The table lists the mean nearest-neighbour distance and formation energy of 11 crystals that contain aluminium, calculated with r2SCAN in VASP 6.6.1.

```
crystal,mean nearest-neighbour distance (Å),formation energy (eV/atom)
AlInFe2Co4 (P4/nmm),2.496,-0.1900
AlCu (P-1),2.446,-0.2382
AlIn2AsN2 (Cm),2.096,-0.3276
Al3Ni2Ag (P2/m),2.471,-0.3557
AlSiP (R3m),2.335,-0.4378
Zr3HfAl12 (Amm2),2.822,-0.5099
LiAlO2 (Pna2_1),1.813,-3.0266
KZr2AlO6 (Pmmm),2.023,-3.1133
LaTiAl2O6 (P-3m1),1.925,-3.1770
ScTaNbAlO8 (Cm),1.900,-3.2821
LuScAl2O6 (I-42m),1.930,-3.5073
```

The formation energy ranges from -3.5073 eV/atom for LuScAl2O6 to -0.1900 eV/atom for AlInFe2Co4. The mean nearest-neighbour distance and the formation energy tend to rise together: a larger mean nearest-neighbour distance usually comes with a higher formation energy. Zr3HfAl12 and AlCu run against this tendency. The mean nearest-neighbour distance is 2.822 Å for Zr3HfAl12 and 2.446 Å for AlCu, but the formation energy of Zr3HfAl12, -0.5099 eV/atom, is lower than that of AlCu, -0.2382 eV/atom. Crystals that contain oxygen, 5 in this table, reach a mean formation energy of -3.2213 eV/atom. The remaining crystals have a mean of -0.3432 eV/atom.